Computed elastic constant C11 and Young's modulus for selected crystals that contain antimony

We calculated the elastic constant C11 and Young's modulus for 12 crystals that contain antimony with PET-OMat-S in UPET. The results are given in the table. The column for mean atomic mass did not come from the calculations. It was worked out from the formula.

<table>
<tr><th>crystal</th><th>structure</th><th>C11 (GPa)</th><th>Young's modulus (GPa)</th><th>mean atomic mass (u)</th></tr>
<tr><td>GaIn2AuSb4</td><td>R3m</td><td>61</td><td>32</td><td>122.92</td></tr>
<tr><td>BaCd2Sb2</td><td>P-3m1</td><td>63</td><td>39</td><td>121.13</td></tr>
<tr><td>Ca3Ag3Sb2P</td><td>P-6</td><td>87</td><td>75</td><td>79.82</td></tr>
<tr><td>InCuAuSb</td><td>P3m1</td><td>100</td><td>61</td><td>124.27</td></tr>
<tr><td>CuAuSb2</td><td>P-3m1</td><td>102</td><td>51</td><td>126.01</td></tr>
<tr><td>Al2GaSbAs2</td><td>P3m1</td><td>103</td><td>82</td><td>65.88</td></tr>
<tr><td>LaPdSb2</td><td>P4/nmm</td><td>103</td><td>66</td><td>122.21</td></tr>
<tr><td>Ga5SbAs3P</td><td>R3m</td><td>110</td><td>91</td><td>72.61</td></tr>
<tr><td>YCd4SbO4</td><td>P4/mmm</td><td>118</td><td>74</td><td>72.43</td></tr>
<tr><td>Ga8SbAs2P5</td><td>R3m</td><td>121</td><td>101</td><td>61.52</td></tr>
<tr><td>Co2Sb</td><td>P4/nmm</td><td>130</td><td>101</td><td>79.88</td></tr>
<tr><td>Mn2CoPdSb2</td><td>R3m</td><td>155</td><td>104</td><td>86.46</td></tr>
</table>

In this set, the Young's modulus ranged from 32 GPa for GaIn2AuSb4 to 104 GPa for Mn2CoPdSb2. When the crystals were compared by elastic constant C11 and by Young's modulus, a higher elastic constant C11 was mostly matched by a higher Young's modulus. Comparing CuAuSb2 with Ca3Ag3Sb2P gave a counterexample. The elastic constant C11 of CuAuSb2, 102 GPa, was higher than that of Ca3Ag3Sb2P, 87 GPa, whereas its Young's modulus, 51 GPa, was lower than the 75 GPa found for Ca3Ag3Sb2P.